The table lists the densities of states near the Fermi level of 10 crystals of space group P3m1, calculated with LDA in GPAW 26.7.0. All structures had first been relaxed, using rev-vdW-DF2. Mean atomic masses are taken from the formulas, not from the calculations.

| crystal | DOS within 0.2 eV of the Fermi level (states/eV per atom) | mean atomic mass (u) |
|---|---|---|
| Zn2SnTe2Se | 0.17 | 97.27 |
| SnGeSiC | 0.18 | 57.86 |
| Ge2PbC3 | 0.19 | 64.75 |
| ScGe2BiSe5 | 0.22 | 88.23 |
| PtSiSnC | 0.29 | 88.47 |
| TiW2Se3S3 | 0.35 | 83.18 |
| TiSi3SnC3 | 0.44 | 35.86 |
| Ta2Si3GeC4 | 0.47 | 56.68 |
| CuBiS2 | 0.52 | 84.16 |
| Sn2Te3S | 0.54 | 108.71 |

In this table, density of states near the Fermi level and mean atomic mass show no clear relation. The density of states near the Fermi level ranges from 0.17 states/eV per atom for Zn2SnTe2Se to 0.54 states/eV per atom for Sn2Te3S.